Using UPET with PET-OMAD-S, we obtained the distance to the site's neighbours and substitution energy of 6 phosphorus-doped crystals that contain boron, listed below.

```
crystal    crystal structure                     defect  mean distance to neighbours (Å)  substitution energy (eV)
Ni2B                  I4/mcm  P-doped, cell of 24 atoms                             2.21                     -0.11
AlB4Sb5                  R3m  P-doped, cell of 30 atoms                             2.02                     -0.81
RuB2                    Pmmn  P-doped, cell of 24 atoms                             2.04                      1.06
ZrB2                  P6/mmm  P-doped, cell of 24 atoms                             1.95                      1.14
AlB2Sb2As               P3m1  P-doped, cell of 24 atoms                             1.97                     -0.59
TaGe2B                  P3m1  P-doped, cell of 36 atoms                             2.07                     -0.53
```

The substitution energy is highest for P-doped ZrB2 (1.14 eV) and lowest for P-doped AlB4Sb5 (-0.81 eV). We find no clear connection between the distance to the site's neighbours and the substitution energy in this set. The defects carry no charge, and their energies are taken relative to the pure elements as the source and sink of atoms.